The table lists the transverse speed of sound and elastic constant C11 of 19 crystals that contain yttrium, which we calculate with PBE in the unnamed plane-wave code.

| crystal | structure | transverse speed of sound (km/s) | C11 (GPa) |
|---|---|---|---|
| YPb3 | Cu3Au type | 1.0 | 53.63 |
| Y2InTl5 | I4/mmm | 1.2 | 72.50 |
| YHg | CsCl type | 1.7 | 87.45 |
| LuYSe2F2 | R-3m | 2.3 | 121.58 |
| YGa3 | Cu3Au type | 2.4 | 115.80 |
| YSb | rock salt | 2.5 | 145.46 |
| YTaGa6 | I4mm | 2.6 | 150.82 |
| YHF | half-Heusler | 2.8 | 123.24 |
| Y5Si3Ge | P6_3/mcm | 2.9 | 135.88 |
| YVO3 | cubic perovskite | 3.0 | 221.38 |
| KYS2 | R-3m | 3.0 | 90.66 |
| YIn2N3 | P-3m1 | 3.4 | 298.22 |
| Y3In2N5 | R-3m | 3.5 | 303.10 |
| KYHf2O6 | Fm-3m | 3.6 | 347.96 |
| Y2CN | R-3m | 3.7 | 228.39 |
| YInN2 | P4/nmm | 3.8 | 279.15 |
| YSc3GaN5 | R3m | 4.5 | 353.48 |
| La2YAl3O9 | P4/mmm | 4.6 | 335.06 |
| YSc2AlN4 | R3m | 5.1 | 363.43 |

Crystals with a higher elastic constant C11 mostly have a higher transverse speed of sound as well. YSb departs from this tendency. Its elastic constant C11 is higher than that of KYS2 (145.46 GPa against 90.66 GPa), but its transverse speed of sound is lower (2.5 km/s against 3.0 km/s). YSc2AlN4 gives the highest elastic constant C11, 363.43 GPa. At the other end, YPb3 gives 53.63 GPa. For the 6 crystals that contain nitrogen, the mean elastic constant C11 is 304.30 GPa, compared with 153.96 GPa for the rest.